The lattice parameter c and mean nearest-neighbour distance shown for the following 10 crystals with the wurtzite structure were obtained by calculation, with PBEsol+D3 as the method and SIESTA as the code. Unlike the other columns, the mean atomic mass is taken from the formula, not calculated.

| crystal | mean atomic mass (u) | c (Å) | mean nearest-neighbour distance (Å) |
|---|---|---|---|
| ZnO | 40.69 | 5.1601 | 1.9627 |
| CdO | 64.20 | 5.5501 | 2.1859 |
| ZnS | 48.72 | 6.1379 | 2.2993 |
| BeTe | 68.31 | 6.4708 | 2.4064 |
| ZnTe | 96.49 | 6.9229 | 2.6046 |
| CdSe | 95.69 | 6.9340 | 2.6150 |
| InAs | 94.87 | 7.0541 | 2.6339 |
| GaSb | 95.74 | 7.1050 | 2.6444 |
| MgTe | 75.95 | 7.3428 | 2.7741 |
| HgTe | 164.09 | 7.4182 | 2.7985 |

At 7.4182 Å, the lattice parameter c of HgTe is the largest in the set. At the other end is ZnO, with 5.1601 Å. The mean nearest-neighbour distance and the lattice parameter c put these crystals in one and the same order, with no exceptions. Taking only the 3 crystals that contain zinc, the lattice parameter c averages 6.0736 Å. The remaining crystals average 6.8393 Å.